Calculations with PBEsol in the unnamed plane-wave code gave the elastic constant C12, Poisson's ratio and elastic constant C13 shown here. The table contains 12 crystals of three elements. The mean atomic mass was taken from the formula, not from the calculations.

```
crystal,structure,C12 (GPa),mean atomic mass (u),Poisson's ratio,C13 (GPa)
LaAlGe,I4_1md,55.5,80,0.23,51.84
HfGeN2,R3m,131.7,70,0.37,146.27
LuGaO3,P6_3cm,117.2,59,0.30,140.69
InCuPd2,P3m1,116.5,98,0.37,110.26
YSc4N5,R-3m,101.3,34,0.20,97.18
HfMo3N4,P-6m2,231.6,65,0.32,224.98
Al3Co2Ag,P4/mmm,90.9,51,0.30,129.07
CuInS2,I-42d,65.0,61,0.34,66.05
Y3Zn2Au,P4/mmm,59.0,99,0.29,55.53
Cu4GeTe5,R-3m,56.2,96,0.33,66.04
LiInTe2,I-42d,19.8,94,0.32,22.66
CaPd5Se,P4/mmm,119.2,93,0.35,97.75
```

Crystals with a higher elastic constant C13 mostly have a higher elastic constant C12 as well. This is a tendency, and exceptions occur. Al3Co2Ag and CaPd5Se go against this tendency. Al3Co2Ag has the higher elastic constant C13 of the two (129.07 GPa against 97.75 GPa). Yet its elastic constant C12 is lower (90.9 GPa against 119.2 GPa). A mean elastic constant C13 of 156.14 GPa holds for the 3 crystals that contain nitrogen. The remaining crystals give a mean of 82.21 GPa.